# Change in volume per atom and distance to the site's neighbours of point defects in crystals that contain tellurium

For 6 point defects in crystals that contain tellurium I computed change in volume per atom and distance to the site's neighbours at the r2SCAN+rVV10 level in VASP. The table gives the values.

```
crystal      crystal structure                                              defect  change in volume (%)  mean distance to neighbours (Å)
Sb2Te2S                    R3m  7.14% Bi, +1.2% biaxial strain in the (0001) plane                  1.11                             3.17
ZnHg3Te4                 P-4m2                                            8.33% Cu                 -2.62                             2.56
SnSb2Te2Se2                R3m                                              25% Pb                 -0.06                             2.84
Cd4HgTe5                   R3m                          Sb-doped, cell of 30 atoms                  1.56                             3.05
HfMoTe2S2                P-6m2                                            12.5% Bi                  0.47                             3.26
Sb2Te3                    R-3m                                            4.76% Si                 -2.55                             2.71
```

The largest value of change in volume per atom in this set, 1.56 %, is that of Sb-doped Cd4HgTe5. The smallest, -2.62 %, is that of ZnHg3Te4 with 8.33% Cu. As a rule, the distance to the site's neighbours is larger where the change in volume per atom is larger, though not in every case. An exception is Sb-doped Cd4HgTe5: its change in volume per atom (1.56 %) is larger than that of HfMoTe2S2 with 12.5% Bi (0.47 %), yet its distance to the site's neighbours (3.05 Å) is smaller than that of HfMoTe2S2 with 12.5% Bi (3.26 Å).